I calculated the volume per atom and density of 13 crystals that contain germanium with SevenNet-l3i5. The program used was SevenNet 0.13.0. The results are collected in the table. The mean atomic mass is not a calculated result. It follows directly from the chemical formula.

| crystal | structure | mean atomic mass (u) | volume per atom (Å³) | density (g/cm³) |
|---|---|---|---|---|
| HfPd4Ge | P-6m2 | 112.8 | 16.20 | 11.6 |
| BaAg2GeSe4 | I-42m | 92.7 | 27.87 | 5.5 |
| Ge5Te2S3 | R-3m | 71.5 | 22.85 | 5.2 |
| HfGeN2 | R-3m | 69.8 | 13.13 | 8.8 |
| Ba2HfGeO6 | P4/mmm | 62.2 | 13.77 | 7.5 |
| TaGeSn2O8 | Pmm2 | 51.6 | 11.70 | 7.3 |
| HfGeSn2O8 | P-1 | 51.4 | 11.91 | 7.2 |
| Ge3Sn3N8 | R-3m | 49.0 | 12.00 | 6.8 |
| Zr2HfGeO8 | Pmm2 | 46.8 | 11.34 | 6.9 |
| ZrSiGe2O6 | Amm2 | 36.1 | 13.17 | 4.5 |
| Si7Ge | Pmm2 | 33.7 | 20.81 | 2.7 |
| Ti3GeO8 | Immm | 28.7 | 10.46 | 4.6 |
| Li2GeO3 | Cmc2_1 | 22.4 | 11.10 | 3.4 |

Among these crystals, the density is highest for HfPd4Ge, with 11.6 g/cm³. It is lowest for Si7Ge, with 2.7 g/cm³. The mean atomic mass and the density seem to rise together. There may be exceptions to this.

One exception can be seen when BaAg2GeSe4 is compared with TaGeSn2O8. BaAg2GeSe4 has the higher mean atomic mass, 92.7 u against 51.6 u. But its density is lower, 5.5 g/cm³ against 7.3 g/cm³. The atoms of BaAg2GeSe4 are heavier, but BaAg2GeSe4 is still less dense than TaGeSn2O8. The reason is that its atoms take up more room. The volume per atom is 27.87 Å³ for BaAg2GeSe4 and 11.70 Å³ for TaGeSn2O8. Density is mean atomic mass divided by volume per atom, so the larger volume decides it. Likewise, Ge5Te2S3 and HfGeSn2O8 go against the tendency. The mean atomic mass is higher for Ge5Te2S3 (71.5 u) than for HfGeSn2O8 (51.4 u). The density of Ge5Te2S3 (5.2 g/cm³) is nevertheless lower than that of HfGeSn2O8 (7.2 g/cm³). Ge5Te2S3 has the heavier atoms of the two. Even so, it is the less dense crystal. Its volume per atom is 22.85 Å³, against 11.91 Å³ for HfGeSn2O8. Since density is mass per volume, this difference in volume explains the result. The mean density differs between two groups. It is 8.4 g/cm³ for the 5 crystals that contain hafnium. It is 5.0 g/cm³ for the others.